**Computed values of band gaps across crystals of space group Pmmm**

Calculations with LAK in VASP were carried out for 6 crystals of space group Pmmm. The table gives the resulting band gaps. The atomic positions and cell parameters were fixed at the result of a preceding relaxation with LDA. Unlike the other columns, the mean atomic mass is derived from the formula alone and was not calculated.

\begin{tabular}{lrr}
\hline
crystal & band gap (eV) & mean atomic mass (u) \\
\hline
BaSrZrTiO6 & 3.00 & 46.0 \\
Hf2TiAlC4 & 0.00 & 60.0 \\
BaSrTiSnO6 & 3.48 & 48.8 \\
HfTiSi2 & 0.00 & 70.6 \\
BaSrZrPbO6 & 2.58 & 61.9 \\
Pd3PbS4 & 0.00 & 81.8 \\
\hline
\end{tabular}

Averaged over the 3 crystals that contain oxygen, the band gap is 3.02 eV. For the others, the average is 0.00 eV. As a rule, the crystals whose band gap is larger are those whose mean atomic mass is lower. The tendency is not without exceptions. One departure from the trend concerns BaSrTiSnO6 and BaSrZrTiO6. With a band gap of 3.48 eV, BaSrTiSnO6 lies above BaSrZrTiO6 at 3.00 eV, but its mean atomic mass, 48.8 u, is higher than that of BaSrZrTiO6, 46.0 u.